### Crystals that contain tantalum: calculated bulk modulus, density and shear modulus

The bulk modulus, density and shear modulus of 11 crystals that contain tantalum are listed in the table below. All values were calculated at the PET-OMat-S level with UPET.

| crystal | bulk modulus (GPa) | density (g/cm³) | shear modulus (GPa) |
|---|---|---|---|
| Ta2In3 (P4/m) | 104.36 | 11.485 | 34.62 |
| Ti3TaMn4 (C2/m) | 179.20 | 8.335 | 65.25 |
| HfTaSi (P3_212) | 153.82 | 12.062 | 73.15 |
| TaVGe4 (Pmc2_1) | 137.41 | 8.811 | 81.66 |
| TaNbAs2 (Cm) | 168.28 | 9.908 | 89.90 |
| ScTaO4 (I4_1md) | 192.80 | 6.599 | 90.67 |
| TaMo7 (P2/m) | 242.53 | 11.019 | 104.06 |
| Ta2Ni3Ru3 (Pmmm) | 238.84 | 12.856 | 112.74 |
| Ta2NbB2 (P4/mbm) | 251.92 | 12.386 | 157.90 |
| Ta5Nb3N8 (Amm2) | 340.94 | 12.432 | 178.68 |
| HfTa2C3 (Cmcm) | 284.19 | 13.754 | 188.95 |

The highest shear modulus in the table is found for HfTa2C3 (188.95 GPa), and the lowest for Ta2In3 (34.62 GPa). In most cases, the shear modulus is higher where the bulk modulus is higher.

A deviation is observed for Ti3TaMn4 compared with TaVGe4. Its bulk modulus is higher (179.20 GPa against 137.41 GPa), but its shear modulus (65.25 GPa) is lower than that of TaVGe4 (81.66 GPa). When the crystals are grouped, the 3 that contain niobium show a mean shear modulus of 142.16 GPa, while the remainder show 93.89 GPa.